**Crystals of space group P-6m2 compared by mean nearest-neighbour distance and density**

For 9 crystals of space group P-6m2 we calculated mean nearest-neighbour distance and density with rev-vdW-DF2, using VASP, and collected the results in the table. The column for mean atomic mass is taken from the formula, not from the calculations.

```
crystal   mean nearest-neighbour distance (Å)  density (g/cm³)  mean atomic mass (u)
WMoAs2I2                                 2.69            8.716                   114
ReMo3S8                                  2.41            5.703                    61
Pd2PBr                                   2.39            6.295                    81
Nb2WMoS8                                 2.44            5.388                    60
TaNbTe4                                  2.80            8.075                   131
TiAlGeN                                  2.37            4.074                    40
TaFeS4                                   2.38            5.704                    61
Ta3MoTe8                                 2.79            8.665                   138
CrMoTe4                                  2.71            7.172                   110
```

In most pairs, the crystal with the larger mean nearest-neighbour distance also has the higher mean atomic mass. Compare Nb2WMoS8 with Pd2PBr. With 2.44 Å, Nb2WMoS8 has a larger mean nearest-neighbour distance than Pd2PBr (2.39 Å), and still its mean atomic mass of 60 u is lower than that of Pd2PBr, which is 81 u. No crystal here exceeds the mean nearest-neighbour distance of TaNbTe4, which is 2.80 Å, and none falls below that of TiAlGeN, which is 2.37 Å.